The table lists the band gaps of 10 crystals that contain antimony, calculated with HSE06 in the unnamed code. Before these calculations, r2SCAN relaxes the crystal structures. The mean atomic mass does not come from the calculations. It follows from the formula.

| crystal | structure | mean atomic mass (u) | band gap (eV) |
|---|---|---|---|
| GaIn4Sb3As2 | Cm | 104.41 | 0.17 |
| InNiSb | half-Heusler | 98.42 | 0.00 |
| In3SbAsP | P3m1 | 95.35 | 0.00 |
| In2Ni3Sb | P6/mmm | 87.91 | 0.00 |
| ZnAlSbTe | R3m | 85.43 | 2.03 |
| Al2InB3Sb5As | P1 | 73.74 | 0.47 |
| Al2GaInSbAs3 | Cm | 73.13 | 1.33 |
| Ga6SbAs3P2 | P3m1 | 68.90 | 0.36 |
| ScPb2SbO6 | P4/mmm | 67.71 | 3.43 |
| Sr2Sb2S3O2 | C2/m | 60.77 | 1.64 |

We split the table: the 6 crystals that contain indium average 0.33 eV in band gap, the others 1.86 eV. The band gap and the mean atomic mass largely move in opposite directions. ZnAlSbTe and Ga6SbAs3P2 go against this tendency: ZnAlSbTe has the larger band gap (2.03 eV against 0.36 eV), yet its mean atomic mass is higher (85.43 u against 68.90 u).